# Calculated mean nearest-neighbour distance, Debye temperature, shear modulus and formation energy for crystals that contain niobium

This table holds calculated mean nearest-neighbour distance, Debye temperature, shear modulus and formation energy for 19 crystals that contain niobium. The calculations used MACE-MPA-0 and were run in MACE.

| crystal | mean nearest-neighbour distance (Å) | elastic Debye temperature (K) | shear modulus (GPa) | formation energy (eV/atom) |
|---|---|---|---|---|
| NbAl2SbO8 (Cm) | 1.880 | 581.9 | 72.80 | -2.5363 |
| Y2TaNbO8 (C2) | 1.981 | 450.1 | 62.58 | -3.3491 |
| Zr2TiNbO8 (Pmmm) | 2.055 | 587.7 | 83.72 | -3.1522 |
| Nb2SiN3 (P-3m1) | 2.081 | 678.4 | 136.38 | -0.7074 |
| LiNbO3 (cubic perovskite) | 2.163 | 657.8 | 82.26 | -2.4642 |
| Ta5NbCN2 (P1) | 2.168 | 389.5 | 108.66 | -0.7813 |
| BaCaNb2O6 (P4mm) | 2.169 | 473.5 | 64.22 | -2.8682 |
| NbVPC (R3m) | 2.206 | 502.8 | 75.81 | -0.6036 |
| Hf6NbVN8 (P2/m) | 2.222 | 462.5 | 118.72 | -1.6137 |
| NbN (I4_1md) | 2.232 | 669.6 | 161.73 | -0.9914 |
| Sr2NbPbO6 (P4/mmm) | 2.236 | 387.2 | 51.52 | -2.3743 |
| Ba2HfNbO6 (R-3m) | 2.258 | 455.4 | 82.21 | -3.2063 |
| Nb2P3 (P-6m2) | 2.347 | 488.6 | 78.92 | -0.7653 |
| Li3NbS4 (P-43m) | 2.393 | 244.2 | 8.91 | -1.1530 |
| TiNbSe4 (Pmn2_1) | 2.551 | 317.7 | 42.33 | -0.8195 |
| HfTaNbSi6 (P2) | 2.597 | 538.5 | 122.92 | -0.4793 |
| HfNb3Ge4 (Pmmn) | 2.666 | 301.5 | 48.48 | -0.2873 |
| Ta2NbCo2Cu (I4/mmm) | 2.674 | 280.4 | 50.46 | -0.0459 |
| NbAlRu2 (P4/mmm) | 2.677 | 490.4 | 117.91 | -0.5692 |

- The Debye temperature is highest for Nb2SiN3 (678.4 K) and lowest for Li3NbS4 (244.2 K).
- Where the shear modulus is higher, the Debye temperature is mostly higher too.
- Against this trend, Ta5NbCN2 has a Debye temperature of 389.5 K, which is lower than the 581.9 K of NbAl2SbO8, although its shear modulus of 108.66 GPa is higher than the 72.80 GPa of NbAl2SbO8.